## Vanadium-doped crystals compared by change in volume per atom and distance to the site's neighbours

Calculations with MACE-MPA-0 in MACE provide the change in volume per atom and distance to the site's neighbours of the 8 vanadium-doped crystals shown in the table below.

| crystal | crystal structure | defect | change in volume (%) | mean distance to neighbours (Å) |
|---|---|---|---|---|
| TaTe4 | P4/mcc | V-doped, cell of 40 atoms | -0.736 | 2.83 |
| TaRu3 | Cu3Au type | V-doped, cell of 32 atoms | -0.880 | 2.70 |
| RhIrO4 | Cmmm | V-doped, cell of 24 atoms | -0.237 | 1.98 |
| TaNb3N4 | P-6m2 | V-doped, cell of 32 atoms | -0.912 | 2.19 |
| Ti | hcp | V-doped, cell of 36 atoms | -0.592 | 2.87 |
| La2Ti2O7 | Cmc2_1 | V-doped, cell of 44 atoms | -0.204 | 1.95 |
| Li2MgMn3O8 | R-3m | V-doped, cell of 28 atoms | 0.633 | 1.97 |
| Si3N4 | P6_3/m | V-doped, cell of 28 atoms | 1.787 | 1.82 |

The change in volume per atom and the distance to the site's neighbours move in opposite directions in most cases, though not in every pair of crystals. One departure concerns V-doped Ti and V-doped TaNb3N4. With a change in volume per atom of -0.592 %, V-doped Ti exceeds V-doped TaNb3N4 (-0.912 %), while its distance to the site's neighbours, at 2.87 Å, is larger than that of V-doped TaNb3N4, at 2.19 Å. Of the crystals listed, V-doped Si3N4 has the largest change in volume per atom, at 1.787 %, and V-doped TaNb3N4 the smallest change in volume per atom, at -0.912 %.